For this exercise we computed the effective hole mass and minimum direct gap of 20 crystals that contain selenium with r2SCAN+D3(BJ), using VASP, and collected the results in the following table.

| crystal | structure | hole mass (mₑ) | minimum direct gap (eV) |
|---|---|---|---|
| GaIn7Te4Se4 | Pm | 0.182 | 0.49 |
| Sn4SeS7 | P3m1 | 0.563 | 1.49 |
| Ga7InSe8 | P3m1 | 0.318 | 1.26 |
| Zr2HfSe3S3 | P3m1 | 0.330 | 1.54 |
| W2Mo2Se5S3 | Cm | 0.819 | 1.42 |
| HfSeS | P2_1/m | 0.316 | 1.23 |
| In2SeS | P-6m2 | 0.284 | 1.00 |
| Sn3Se4S2 | P-1 | 0.895 | 1.30 |
| In3Se2S | Cm | 0.274 | 0.97 |
| ScAlSe3 | P3m1 | 0.503 | 1.84 |
| BiSb3Te5Se | R3m | 0.112 | 0.30 |
| Ga3InSe3S | P3m1 | 0.336 | 1.12 |
| Ga8Te3Se3S2 | Pm | 0.333 | 1.08 |
| Ga3In3TeSe5 | Cm | 0.256 | 0.98 |
| Ga2In2SeS3 | Cm | 0.374 | 1.42 |
| Sb4Se3S3 | Pmn2_1 | 0.972 | 1.31 |
| GaIn3Se3S | Pm | 0.275 | 0.96 |
| Ga4TeSe3 | P3m1 | 0.288 | 1.01 |
| H2Se6C7 | P-1 | 1.332 | 1.10 |
| In4Te2SeS | Cm | 0.207 | 0.57 |

As a rule, though not without exceptions, the crystals whose effective hole mass is larger are also those whose minimum direct gap is larger. Contrary to this tendency, H2Se6C7 has a larger effective hole mass than Zr2HfSe3S3 (1.332 mₑ against 0.330 mₑ), while its minimum direct gap is smaller (1.10 eV against 1.54 eV). Grouping the crystals gives the following means for the minimum direct gap: 0.74 eV for the 6 that contain tellurium, and 1.28 eV for the remainder.